Table of elastic constant C33, Young's modulus, elastic constant C12 and elastic constant C44 for crystals of three elements

Using MACE at the MACE-MPA-0 level, the elastic constant C33, Young's modulus, elastic constant C12 and elastic constant C44 were obtained for 15 crystals of three elements. They are listed below.

| crystal | structure | C33 (GPa) | Young's modulus (GPa) | C12 (GPa) | C44 (GPa) |
|---|---|---|---|---|---|
| CrMoN2 | P6_3/mmc | 810.7 | 496.9 | 237.4 | 200.83 |
| TaMoN2 | P-6m2 | 757.4 | 390.9 | 265.6 | 110.29 |
| Nb2Co3Pt3 | P-4m2 | 388.3 | 297.9 | 209.8 | 133.82 |
| Ta2VN3 | P3 | 471.0 | 254.4 | 245.2 | 86.45 |
| Co8Ag3Ir3 | P3m1 | 276.4 | 198.9 | 164.4 | 47.55 |
| Ta2FeRu | P4/mmm | 279.2 | 179.2 | 182.8 | 78.52 |
| Ti2AlN3 | P6_3mc | 235.0 | 177.8 | 129.7 | 65.83 |
| MnGaFe | P6_3/mmc | 225.1 | 164.6 | 111.1 | 40.06 |
| FeCoSn2 | P6/mmm | 243.1 | 163.3 | 101.3 | 57.87 |
| In2CN | R-3m | 181.4 | 126.3 | 75.9 | 46.67 |
| Nb4VSi | P4/mcc | 206.3 | 124.5 | 121.4 | 63.45 |
| Hf2CN4 | P-3m1 | 259.8 | 107.7 | 140.9 | 25.64 |
| LiMgH2 | P4/mmm | 56.5 | 57.4 | 24.5 | 22.72 |
| Al4CuAg | P4/mmm | 73.7 | 54.1 | 33.3 | 27.06 |
| Na2PtH4 | I4/mmm | 63.1 | 46.0 | 15.4 | 14.43 |

Where the Young's modulus is higher, the elastic constant C33 is mostly higher too. The tendency does not hold for MnGaFe and Hf2CN4. Although MnGaFe has the higher Young's modulus of the two (164.6 GPa, 107.7 GPa), its elastic constant C33 of 225.1 GPa is lower than the 259.8 GPa of Hf2CN4.

The Young's modulus ranges from 46.0 GPa for Na2PtH4 to 496.9 GPa for CrMoN2. Splitting the table, the 6 crystals that contain nitrogen average 259.0 GPa in Young's modulus, while the others average 142.9 GPa.